# Crystals of space group Cm compared by density of states near the Fermi level, volume per atom and density

The table lists density of states near the Fermi level, volume per atom and density for 10 crystals of space group Cm. All values were calculated with rev-vdW-DF2 in VASP 6.6.1.

| crystal | DOS within 0.2 eV of the Fermi level (states/eV per atom) | volume per atom (Å³) | density (g/cm³) |
|---|---|---|---|
| HfSn2Se5S | 0.1 | 25.643 | 6.06 |
| Cd3GeO4 | 0.2 | 13.978 | 7.04 |
| HfCu2SnO4 | 0.2 | 13.620 | 7.44 |
| TiSn2Se3S3 | 0.2 | 23.647 | 4.82 |
| CuSnO2 | 0.3 | 14.755 | 6.03 |
| SiTe3S | 0.3 | 27.884 | 5.28 |
| AlGa3Sb2P2 | 0.3 | 23.648 | 4.75 |
| ReMoSe4 | 0.4 | 20.338 | 8.14 |
| Hf2WTe3S3 | 0.6 | 23.749 | 7.92 |
| Fe2AsPSe6 | 0.7 | 20.584 | 5.58 |

In this table, density and density of states near the Fermi level show no clear relation.